For 17 crystals of space group I4/mmm, elastic constant C11, minimum optical phonon frequency and elastic constant C44 were calculated with PET-MAD-S 1.6 using UPET and are tabulated below.

```
crystal	C11 (GPa)	min. optical phonon at Γ (cm⁻¹)	C44 (GPa)
Cu3Br4F2	55	-36	10
SnPb2TeSe2	72	19	2
MgPb2TeSe2	82	27	5
Ti6Ta	83	70	36
Rb2AgPdF6	87	50	14
Hf6Ta	144	48	67
Al3W2	150	119	101
TiAl3	179	204	100
V2Ga	186	217	84
NbAl3	217	182	100
Ta2NbW5	304	114	89
YSc2InN4	331	162	127
ZrNb2CN2	378	134	100
TiNb2CN2	410	129	100
Ta4CN2	484	21	76
TiTa2W2C5	503	69	126
Ta2W3CN4	595	-61	47
```

At 217 cm⁻¹, the minimum optical phonon frequency of V2Ga is the highest minimum optical phonon frequency in the table. At -61 cm⁻¹, that of Ta2W3CN4 is the lowest minimum optical phonon frequency. In most cases a crystal with a higher minimum optical phonon frequency also has a higher elastic constant C44. The trend does not hold for V2Ga and TiTa2W2C5. V2Ga has the higher minimum optical phonon frequency, 217 cm⁻¹ against 69 cm⁻¹, but its elastic constant C44 is lower, 84 GPa against 126 GPa. Likewise, MgPb2TeSe2 has a higher minimum optical phonon frequency than Ta2W3CN4 (27 cm⁻¹ against -61 cm⁻¹), and its elastic constant C44 (5 GPa) is nonetheless lower than that of Ta2W3CN4 (47 GPa). Although Ti6Ta and TiTa2W2C5 have almost equal minimum optical phonon frequency (70 cm⁻¹, 69 cm⁻¹), the elastic constant C44 is 36 GPa for Ti6Ta and 126 GPa for TiTa2W2C5.

The table gives imaginary frequencies as negative values. Any such value means that the structure is not stable in this form.